For 20 point defects in crystals that contain zirconium we list here the distance to the site's neighbours and density of states near the Fermi level, which were obtained from calculations with HSE06, carried out in the unnamed plane-wave code.

```
crystal   crystal structure                      defect  mean distance to neighbours (Å)  DOS within 0.4 eV of the Fermi level (states/eV per atom)
Sc9ZrIn2             P4/mmm                    11.1% Hf                           3.1769                                                      0.912
Zr6In2Co              P-62m                    16.7% Mg                           3.1605                                                      0.796
ZrPdAs                P-62m  Hf-doped, cell of 27 atoms                           2.9271                                                      0.492
ZrAg5                P4/mmm  Mg-doped, cell of 24 atoms                           3.0093                                                      0.456
ZrHfSn                P-62m  Ti-doped, cell of 27 atoms                           2.7729                                                      0.433
Zr5Te4                 I4/m                      10% Ta                           3.0880                                                      0.429
Zr5Ge3             P6_3/mcm  Ta-doped, cell of 32 atoms                           3.2163                                                      0.417
ZrNi2Si2             I4/mmm  Ti-doped, cell of 25 atoms                           2.9490                                                      0.414
ZrHf2C2                R-3m  Sc-doped, cell of 35 atoms                           2.3880                                                      0.387
Zr3InN2            P6_3/mmc   B-doped, cell of 36 atoms                           2.3210                                                      0.369
Zr5Si3             P6_3/mcm  Ge-doped, cell of 48 atoms                           2.9385                                                      0.366
Zr2S              CdI2 type  Cl-doped, cell of 27 atoms                           2.6328                                                      0.355
Zr2InN             P6_3/mmc                     12.5% P                           2.4323                                                      0.335
ZrAl2Ga              I4/mmm  Zn-doped, cell of 36 atoms                           2.9226                                                      0.274
Zr5Ga2C3               R-3m  Hf-doped, cell of 30 atoms                           2.3663                                                      0.243
ZrHfSbAs             P6_3mc  Nb-doped, cell of 32 atoms                           2.7691                                                      0.234
Zr5C3N2                R-3m  Ti-doped, cell of 30 atoms                           2.2507                                                      0.194
YZrN2                  R-3m  Hf-doped, cell of 28 atoms                           2.2656                                                      0.181
ZrTe                WC type  Hf-doped, cell of 36 atoms                           2.8989                                                      0.143
ZrB2                 P6/mmm   W-doped, cell of 24 atoms                           2.4894                                                      0.142
```

Comparing the distance to the site's neighbours with the density of states near the Fermi level, one finds that the two mostly rise together, a larger distance to the site's neighbours going with a higher density of states near the Fermi level in most of the table. Compare Hf-doped ZrTe and B-doped Zr3InN2. Although the distance to the site's neighbours of Hf-doped ZrTe is larger (2.8989 Å against 2.3210 Å), its density of states near the Fermi level (0.143 states/eV per atom) is lower than the 0.369 states/eV per atom of B-doped Zr3InN2. Among these crystals the distance to the site's neighbours is largest for Ta-doped Zr5Ge3, at 3.2163 Å, and smallest for Ti-doped Zr5C3N2, at 2.2507 Å.